The following table lists 9 crystals of space group P3_121 that contain oxygen together with their band gaps, values that were obtained from PBE0@PBE calculations carried out in GPAW 26.7.0. The geometries were not relaxed anew here, but taken from an earlier relaxation with PBEsol. The column of mean atomic masses stands apart from the rest, as these values follow from the formula rather than from the calculations.

```
crystal    band gap (eV)  mean atomic mass (u)
SnO2                4.02                  50.2
Li2SiPbO4           4.83                  39.1
GeO2                6.07                  34.9
GaPO4               7.36                  27.4
SrLi2SiO4           7.27                  24.2
SiO2                8.44                  20.0
CaLi2SiO4           7.45                  18.3
BPO4               10.05                  17.6
CO2                 9.35                  14.7
```

On the whole, crystals with a higher mean atomic mass tend to have a smaller band gap, although the tendency is not without exceptions. The comparison between GaPO4 and SrLi2SiO4 does not fit this picture. The mean atomic mass of GaPO4 is 27.4 u, higher than the 24.2 u of SrLi2SiO4, but the band gap of GaPO4 is larger, at 7.36 eV compared with 7.27 eV. The largest band gap in the table is found for BPO4, namely 10.05 eV, and the smallest for SnO2, namely 4.02 eV.